Crystals that contain niobium: volume per atom, minimum optical phonon frequency and maximum zone-centre phonon frequency without LO shift

Each row holds one of 12 crystals that contain niobium. The columns give the volume per atom, minimum optical phonon frequency and maximum zone-centre phonon frequency without LO shift, calculated with PET-OMat-S in UPET.

```json
[
  {"crystal": "ZrNb2CN2", "structure": "I4/mmm", "volume per atom (Å³)": 11.65, "min. optical phonon at Γ (cm⁻¹)": 139, "max. phonon at Γ, no LO shift (cm⁻¹)": 645.5},
  {"crystal": "ZrNb2Mo2N5", "structure": "Imm2", "volume per atom (Å³)": 10.99, "min. optical phonon at Γ (cm⁻¹)": -212, "max. phonon at Γ, no LO shift (cm⁻¹)": 613.3},
  {"crystal": "Hf2Nb2CN3", "structure": "Pm", "volume per atom (Å³)": 11.57, "min. optical phonon at Γ (cm⁻¹)": 110, "max. phonon at Γ, no LO shift (cm⁻¹)": 682.0},
  {"crystal": "YHf2Nb", "structure": "Pmm2", "volume per atom (Å³)": 23.06, "min. optical phonon at Γ (cm⁻¹)": -38, "max. phonon at Γ, no LO shift (cm⁻¹)": 155.8},
  {"crystal": "Ta3NbP4", "structure": "Pmm2", "volume per atom (Å³)": 16.01, "min. optical phonon at Γ (cm⁻¹)": 113, "max. phonon at Γ, no LO shift (cm⁻¹)": 410.7},
  {"crystal": "HfNb6N7", "structure": "R-3m", "volume per atom (Å³)": 11.16, "min. optical phonon at Γ (cm⁻¹)": 64, "max. phonon at Γ, no LO shift (cm⁻¹)": 535.6},
  {"crystal": "Nb4Te3", "structure": "R-3m", "volume per atom (Å³)": 21.24, "min. optical phonon at Γ (cm⁻¹)": -42, "max. phonon at Γ, no LO shift (cm⁻¹)": 220.0},
  {"crystal": "TaNb3Bi2As2", "structure": "Pmm2", "volume per atom (Å³)": 20.64, "min. optical phonon at Γ (cm⁻¹)": 47, "max. phonon at Γ, no LO shift (cm⁻¹)": 241.8},
  {"crystal": "Sc2NbVGa4Sb4", "structure": "C222", "volume per atom (Å³)": 19.95, "min. optical phonon at Γ (cm⁻¹)": -41, "max. phonon at Γ, no LO shift (cm⁻¹)": 255.2},
  {"crystal": "Ta2Nb2VN5", "structure": "P-6m2", "volume per atom (Å³)": 10.59, "min. optical phonon at Γ (cm⁻¹)": 79, "max. phonon at Γ, no LO shift (cm⁻¹)": 658.0},
  {"crystal": "ZrNb2PdSi4", "structure": "Pm", "volume per atom (Å³)": 16.14, "min. optical phonon at Γ (cm⁻¹)": 49, "max. phonon at Γ, no LO shift (cm⁻¹)": 420.1},
  {"crystal": "Nb3V", "structure": "Pmma", "volume per atom (Å³)": 17.20, "min. optical phonon at Γ (cm⁻¹)": 65, "max. phonon at Γ, no LO shift (cm⁻¹)": 233.7}
]
```

YHf2Nb has the largest volume per atom, with 23.06 Å³. Ta2Nb2VN5 has the smallest, with 10.59 Å³. As a rule, a higher maximum zone-centre phonon frequency without LO shift comes with a smaller volume per atom. The trend is clear but not strict. ZrNb2CN2 and HfNb6N7 form an exception. The maximum zone-centre phonon frequency without LO shift of ZrNb2CN2 is 645.5 cm⁻¹, against 535.6 cm⁻¹ for HfNb6N7. The volume per atom of ZrNb2CN2 is 11.65 Å³, which is larger than the 11.16 Å³ of HfNb6N7.

A structure with an imaginary phonon frequency is not stable in that form. In the table, such frequencies appear with a negative sign.